**Table: formation energy and density for crystals of space group Pmm2 that contain cobalt**

Here we have 9 crystals of space group Pmm2 that contain cobalt. For each one the table gives the formation energy and density. These are calculated values, from PBEsol runs in the unnamed code.

| crystal | formation energy (eV/atom) | density (g/cm³) |
|---|---|---|
| Co5Ni3Ge4 | −0.23 | 9.392 |
| Na4Co4As3P | −0.38 | 4.834 |
| CoNi6Pt | 0.00 | 11.355 |
| Ti2Al3Co | −0.39 | 4.518 |
| MnFe3CoNi3 | 0.08 | 8.667 |
| Co5PdSi5Ge | −0.44 | 7.295 |
| CoNiPd2 | 0.05 | 10.819 |
| NbV5CoRh | −0.22 | 7.967 |
| Co5CuSn2 | 0.07 | 9.850 |

In this set, MnFe3CoNi3 has the highest formation energy: 0.08 eV/atom. Co5PdSi5Ge lies at the other end, with −0.44 eV/atom. There is a trend here. As the density goes up, the formation energy tends to go up too. Expect some exceptions. The trend does not hold for every pair. Compare CoNi6Pt with MnFe3CoNi3. The density of CoNi6Pt is 11.355 g/cm³, that of MnFe3CoNi3 is 8.667 g/cm³. But the formation energy of CoNi6Pt is lower, at 0.00 eV/atom against 0.08 eV/atom. Now group the crystals. Take the 4 that contain nickel. Their formation energy averages −0.03 eV/atom. For the rest, the average is −0.27 eV/atom.